The table lists the lattice parameter a and entropy at 298 K of 19 crystals of space group P-43m that contain tellurium, which we calculate with PET-OMAD-S in UPET.

| crystal | a (Å) | entropy at 298 K (J/(K·mol of atoms)) |
|---|---|---|
| Be4TeS3 | 5.0431 | 18.58 |
| Be4Te3S | 5.4259 | 24.21 |
| Zn4TeO3 | 4.9243 | 29.14 |
| ZnBe3Te4 | 5.7336 | 29.73 |
| Zn4TeS3 | 5.5402 | 32.69 |
| Be3HgTe4 | 5.8464 | 33.33 |
| Zn3BeTe4 | 5.9594 | 36.96 |
| Zn4TeSe3 | 5.7484 | 37.70 |
| Zn4Te3S | 5.8972 | 38.42 |
| Na5Li3Te4 | 6.9969 | 38.79 |
| Mg3ZnTe4 | 6.3463 | 39.77 |
| NbCu3Te4 | 5.8718 | 40.04 |
| MgZn3Te4 | 6.1660 | 40.43 |
| TaCu3Te4 | 5.8670 | 40.88 |
| Zn3HgTe4 | 6.1841 | 44.35 |
| Cd4TeSe3 | 6.1870 | 44.36 |
| ZnCd3Te4 | 6.3877 | 45.53 |
| MgCd3Te4 | 6.4807 | 45.64 |
| Cd4Te3Se | 6.3937 | 46.76 |

A higher entropy at 298 K tends to go with a larger lattice parameter a in this set. Zn3HgTe4 and Na5Li3Te4 run against this tendency: Zn3HgTe4 has the higher entropy at 298 K of the two (44.35 J/(K·mol of atoms) against 38.79 J/(K·mol of atoms)), yet its lattice parameter a, 6.1841 Å, is smaller than that of Na5Li3Te4, 6.9969 Å.